The table covers 14 point defects in crystals that contain oxygen. Each row gives maximum gap near the Fermi level, change in volume per atom and distance to the site's neighbours as calculated with vdW-DF3-opt2, using Quantum ESPRESSO.

```
crystal   crystal structure                      defect  max. gap near the Fermi level (eV)  change in volume (%)  mean distance to neighbours (Å)
LiTaO3                  R3c   B-doped, cell of 40 atoms                                 3.5                 −0.88                            2.163
YAlO3                  Pnma                     8.33% P                                 3.3                  8.83                            2.289
LaVO4              I4_1/amd   W-doped, cell of 36 atoms                                 3.1                  1.38                            1.795
CaSnO3                  R-3  Pb-doped, cell of 40 atoms                                 2.5                  0.96                            2.205
In2Ge2O7               C2/m  Si-doped, cell of 33 atoms                                 2.0                 −2.05                            1.648
AlCuO2             P6_3/mmc   H-doped, cell of 32 atoms                                 1.8                  0.39                            1.954
TiO2               I4_1/amd  Pt-doped, cell of 30 atoms                                 1.7                  0.88                            2.000
Sr2TiO4              I4/mmm  Se-doped, cell of 35 atoms                                 1.5                  6.31                            2.393
SrTiO3               I4/mcm  Cu-doped, cell of 40 atoms                                 1.3                 −0.53                            1.957
In2CdO4              spinel                      25% Ga                                 0.9                 −4.51                            2.053
MgZn2O3                P3m1  Ga-doped, cell of 48 atoms                                 0.8                  0.68                            1.902
ZnO                wurtzite  Ta-doped, cell of 36 atoms                                 0.6                  4.72                            1.889
PbO                  P4/nmm                      25% Ag                                 0.6                 −4.48                            2.139
AlAgO2             P6_3/mmc  Pb-doped, cell of 32 atoms                                 0.5                  1.93                            2.306
```

The maximum gap near the Fermi level ranges from 0.5 eV for Pb-doped AlAgO2 up to 3.5 eV for B-doped LiTaO3. Sorting by change in volume per atom does not bring the maximum gap near the Fermi level into any clear order in this set.